Calculations with LAK in VASP give the net spin moment per atom, degree of spin polarisation near the Fermi level and density of states near the Fermi level of the 15 crystals of four elements listed in the table below. Before these calculations were made, the structures were relaxed with PBEsol, a different method. One column stands apart: the mean atomic mass is fixed by the formula and is not a result of the calculations.

| crystal | structure | mean atomic mass (u) | net moment per atom (μB) | degree of spin polarisation (%) | DOS within 0.2 eV of the Fermi level (states/eV per atom) |
|---|---|---|---|---|---|
| CaY2CrO6 | R-3 | 36.6 | 0.20 | 100 | 0.5 |
| CaCoNiAs2 | I-4m2 | 61.5 | 0.36 | 7 | 0.3 |
| Co2Ni2SiGe | P3m1 | 56.0 | 0.42 | 26 | 0.5 |
| ZrCoMoSi2 | I-4m2 | 60.5 | 0.54 | 11 | 0.6 |
| Ti2FeTe3Se | Cm | 87.6 | 0.58 | 26 | 0.6 |
| InCo3NiCu3 | P-6m2 | 67.6 | 0.75 | 64 | 0.7 |
| Sr2CrFeSe6 | Fm-3m | 75.7 | 0.75 | 35 | 0.5 |
| ZnCo3NiCu3 | P-6m2 | 61.4 | 0.78 | 54 | 0.7 |
| Nd2NiSnO6 | P4/mmm | 56.2 | 0.80 | 100 | 0.5 |
| MnNiPdPt | Pmmm | 103.8 | 1.33 | 26 | 0.4 |
| Fe2CoNi2Pd3 | Amm2 | 75.9 | 1.36 | 49 | 0.4 |
| Fe2CoNi2Pt3 | Pmmm | 109.2 | 1.40 | 22 | 0.3 |
| FeCoNiPd | Pmmm | 70.0 | 1.48 | 34 | 0.4 |
| FeCoNiPt | Pmmm | 92.1 | 1.50 | 37 | 0.4 |
| Fe3CoNiPt | Pm | 80.0 | 1.92 | 57 | 0.5 |

The mean atomic mass tends to follow the net spin moment per atom. Crystals whose net spin moment per atom is larger mostly show a higher mean atomic mass, though not in every case. One departure from the rule is found in Nd2NiSnO6, whose net spin moment per atom of 0.80 μB is larger than the 0.58 μB of Ti2FeTe3Se, while its mean atomic mass of 56.2 u is lower than the 87.6 u of Ti2FeTe3Se. The largest net spin moment per atom in the table belongs to Fe3CoNiPt (1.92 μB), the smallest to CaY2CrO6 (0.20 μB).